Iron-doped crystals: change in volume per atom and distance to the site's neighbours

The table lists the change in volume per atom and distance to the site's neighbours of 6 iron-doped crystals. All values were calculated with SevenNet-0 in SevenNet 0.13.0.

| crystal | crystal structure | defect | change in volume (%) | mean distance to neighbours (Å) |
|---|---|---|---|---|
| ScInN2 | R-3m | Fe-doped, cell of 32 atoms | −1.56 | 2.28 |
| NbAl10Mo | P312 | Fe-doped, cell of 36 atoms | −1.43 | 2.76 |
| W3MoSi8 | Cmmm | Fe-doped, cell of 36 atoms | −0.89 | 2.54 |
| BaSnO3 | cubic perovskite | Fe-doped, cell of 40 atoms | −0.82 | 2.08 |
| LaCrO3 | R-3c | Fe-doped, cell of 30 atoms | 0.31 | 2.02 |
| ZnO | rock salt | Fe-doped, cell of 32 atoms | 0.49 | 2.17 |

Fe-doped NbAl10Mo has the largest distance to the site's neighbours, with 2.76 Å. Fe-doped LaCrO3 has the smallest, with 2.02 Å. Compare the distance to the site's neighbours with the change in volume per atom. Where the distance to the site's neighbours is larger, the change in volume per atom tends to be smaller. Compare Fe-doped NbAl10Mo with Fe-doped ScInN2. Fe-doped NbAl10Mo has a distance to the site's neighbours of 2.76 Å, Fe-doped ScInN2 one of 2.28 Å. Still, Fe-doped NbAl10Mo has a larger change in volume per atom, with −1.43 % against −1.56 %. Take the 3 crystals that contain oxygen. Their distances to the site's neighbours average 2.09 Å. The remaining crystals average 2.53 Å.